Calculated elastic constant C11 and elastic constant C33 of crystals of three elements

Calculations with MACE-MPA-0+D3(BJ) in MACE gave the elastic constant C11 and elastic constant C33 listed here for 21 crystals of three elements.

| crystal | structure | C11 (GPa) | C33 (GPa) |
|---|---|---|---|
| YSc4N5 | R-3m | 395.76 | 424.89 |
| LiTaN2 | R-3m | 332.57 | 292.65 |
| ScInO3 | P3m1 | 224.98 | 46.43 |
| MgZn4O5 | R3m | 211.47 | 222.67 |
| AlInO3 | R3m | 209.98 | 229.93 |
| Mg3H4O5 | P-3m1 | 208.03 | 115.47 |
| ScInN2 | P3m1 | 193.55 | 144.02 |
| La5LuO9 | P3m1 | 182.89 | 135.57 |
| CaZn2O3 | P3m1 | 142.49 | 175.76 |
| MgHgO2 | R-3m | 142.44 | 364.75 |
| CeSO | P3m1 | 130.43 | 66.44 |
| ZrSeS | P3m1 | 126.83 | 39.20 |
| In5As3P2 | R3m | 102.09 | 110.42 |
| ZnSnO2 | P4mm | 101.24 | 17.63 |
| Sn2Se3S | P3m1 | 98.27 | 31.21 |
| Al2SeS | P3m1 | 97.50 | 25.12 |
| CaMg2Sb2 | P-3m1 | 81.81 | 73.60 |
| AlAgSe2 | I-42d | 76.26 | 60.50 |
| Na3AgO2 | R-3m | 51.33 | 30.83 |
| Rb3AuO2 | R-3c | 35.54 | 71.07 |
| RbInH4 | I-4m2 | 15.82 | 31.63 |

Crystals with a higher elastic constant C11 mostly had a higher elastic constant C33 as well. ScInO3 and MgHgO2 went against this. ScInO3 had the higher elastic constant C11, 224.98 GPa against 142.44 GPa, but its elastic constant C33, 46.43 GPa, was lower than the 364.75 GPa of MgHgO2. The elastic constant C11 of CaZn2O3 (142.49 GPa) was close to that of MgHgO2 (142.44 GPa), yet their elastic constant C33 differed clearly, 175.76 GPa against 364.75 GPa.